## Calculated density of states near the Fermi level and work function of films that contain gold

The following table summarises the density of states near the Fermi level and work function of 11 films that contain gold, each calculated with LDA as implemented in Quantum ESPRESSO. We did not relax the structures again. They had already been relaxed with PBEsol.

```
crystal            crystal structure                     film  DOS within 0.2 eV of the Fermi level (states/eV per atom)  work function (eV)
LaAu(110)                          –  10 Å, La at the surface                                                      0.923               3.087
BeAu(001)                      P2_13                    9.3 Å                                                      0.263               5.048
AlAu2(001)                    I4/mmm                   17.4 Å                                                      0.268               5.232
Cu3Au2(0001)                       –  10 Å, Au at the surface                                                      0.306               5.300
LaYAu2(110)                        –   10 Å, Y at the surface                                                      0.817               3.527
InAu3(100)                      Pmmn                    9.4 Å                                                      0.371               5.182
Y3Mg3Tl2Au(10-10)                  –  13 Å, Au at the surface                                                      0.486               3.291
Mg3Au(0001)                        –   8 Å, Mg at the surface                                                      0.386               3.455
CuAu(100)                       Pmmn                    4.2 Å                                                      0.343               5.197
Cu2Au(110)                         –   8 Å, Au at the surface                                                      0.323               5.347
Al2Au(111)              antifluorite                   17.3 Å                                                      0.415               4.588
```

The density of states near the Fermi level is highest for LaAu(110) (0.923 states/eV per atom) and lowest for BeAu(001) (0.263 states/eV per atom). Looking down the table, one sees that the work function mostly runs opposite to the density of states near the Fermi level: crystals with a higher density of states near the Fermi level usually have a smaller work function. Cu2Au(110) is an exception to this trend: its density of states near the Fermi level is higher than that of BeAu(001) (0.323 states/eV per atom against 0.263 states/eV per atom), yet its work function is larger (5.347 eV against 5.048 eV).